Crystals of four elements and their effective hole mass and minimum direct gap

The effective hole mass and minimum direct gap were calculated for 8 crystals of four elements. The method is PBE+D3. The program is Quantum ESPRESSO. All structures had been relaxed with PBEsol first. That is a different method from the one used here. The mean atomic mass comes from the formula, not from the calculations.

\begin{tabular}{lrrr}
\hline
crystal & hole mass (mₑ) & mean atomic mass (u) & minimum direct gap (eV) \\
\hline
Zn2SiGeN4 (Pc) & 1.1 & 35.9 & 2.796 \\
Al2GaIn2N5 (R3m) & 0.4 & 42.3 & 0.758 \\
SrLi2SnS4 (I-42m) & 0.8 & 43.6 & 2.498 \\
Zn3Be2Se2S3 (R3m) & 0.5 & 46.8 & 2.110 \\
NaAgBrCl (R3m) & 1.1 & 61.6 & 2.359 \\
Al3In4As4P3 (R3m) & 0.2 & 66.6 & 0.497 \\
Zn3Cd2Se2S3 (R3m) & 0.4 & 67.5 & 0.850 \\
Cd6TeSe3S2 (P31m) & 0.2 & 91.9 & 0.819 \\
\hline
\end{tabular}

The minimum direct gap ranges from 0.497 eV for Al3In4As4P3 to 2.796 eV for Zn2SiGeN4. Crystals with a larger minimum direct gap mostly have a larger effective hole mass. One exception is SrLi2SnS4. It has a larger minimum direct gap than NaAgBrCl (2.498 eV against 2.359 eV), but a smaller effective hole mass (0.8 mₑ against 1.1 mₑ).